Table of calculated density, mean nearest-neighbour distance and maximum zone-centre phonon frequency without LO shift for crystals of space group P-6m2

For 17 crystals of space group P-6m2, the density, mean nearest-neighbour distance and maximum zone-centre phonon frequency without LO shift were calculated with PBE+D3(BJ). The calculations were performed with the unnamed code, and the results are collected in the table.

```
crystal	density (g/cm³)	mean nearest-neighbour distance (Å)	max. phonon at Γ, no LO shift (cm⁻¹)
AlBAsN	3.526	1.88	953
GaBAsN	4.462	1.90	911
TiWO4	7.178	2.02	727
InBAsN	4.957	2.01	722
RuWO4	8.297	2.04	701
TaMoN2Cl2	7.149	2.30	643
TiNbS4	4.019	2.45	395
TaSeS	8.026	2.53	387
NbSeS	5.651	2.52	380
ScNbS4	3.811	2.50	373
WMo3Se8	7.726	2.53	350
MoSnTe2Se2	7.239	2.90	339
GaInS2	4.321	2.44	331
NbMoTe2Se2	7.427	2.67	331
NaGaS2	2.719	2.47	327
GaTlSeS	6.162	2.55	305
WTeSe	9.841	2.63	293
```

Of the crystals listed, AlBAsN has the highest maximum zone-centre phonon frequency without LO shift (953 cm⁻¹) and WTeSe the lowest maximum zone-centre phonon frequency without LO shift (293 cm⁻¹). The mean nearest-neighbour distances and maximum zone-centre phonon frequencies without LO shift in the table are broadly anticorrelated: crystals with a larger mean nearest-neighbour distance mostly show a lower maximum zone-centre phonon frequency without LO shift. Counter to this tendency, the maximum zone-centre phonon frequency without LO shift of TaSeS (387 cm⁻¹) is higher than that of GaInS2 (331 cm⁻¹), even though the mean nearest-neighbour distance of TaSeS is larger (2.53 Å vs 2.44 Å). A monotonic decrease of the maximum zone-centre phonon frequency without LO shift is found down the group in the series AlBAsN 953 cm⁻¹, GaBAsN 911 cm⁻¹, InBAsN 722 cm⁻¹. When the crystals are divided according to whether they contain arsenic, the mean maximum zone-centre phonon frequency without LO shift is 862 cm⁻¹ for the 3 that do and 420 cm⁻¹ for those that do not.